Calculated change in volume per atom, density of states near the Fermi level and distance to the site's neighbours of point defects in crystals that contain silver

For 6 point defects in crystals that contain silver, the change in volume per atom, density of states near the Fermi level and distance to the site's neighbours below were calculated with HSE12s using the unnamed plane-wave code.

```
crystal    crystal structure                      defect  change in volume (%)  DOS within 0.4 eV of the Fermi level (states/eV per atom)  mean distance to neighbours (Å)
BaMgAgGe2              I-4m2  In-doped, cell of 45 atoms                 1.155                                                       0.24                           2.8438
Ag                  P6_3/mmc  Sb-doped, cell of 36 atoms                 0.764                                                       0.25                           2.9846
TiAg                  P4/nmm  Ta-doped, cell of 32 atoms                 0.098                                                       0.40                           2.8896
AgPtBi2                P-3m1  Sb-doped, cell of 36 atoms                -0.452                                                       0.31                           2.8468
Ag3Pt             Cu3Au type  Ni-doped, cell of 32 atoms                -0.657                                                       0.24                           2.8478
AgBF5                   P4/n                       10% O                -2.753                                                       0.20                           1.9575
```

Distance to the site's neighbours and density of states near the Fermi level tend to rise together: a larger distance to the site's neighbours mostly means a higher density of states near the Fermi level. Sb-doped Ag is an exception: its distance to the site's neighbours is larger than that of Ta-doped TiAg (2.9846 Å against 2.8896 Å), yet its density of states near the Fermi level is lower (0.25 states/eV per atom against 0.40 states/eV per atom). The distance to the site's neighbours is largest for Sb-doped Ag and smallest for AgBF5 with 10% O, at 2.9846 Å and 1.9575 Å.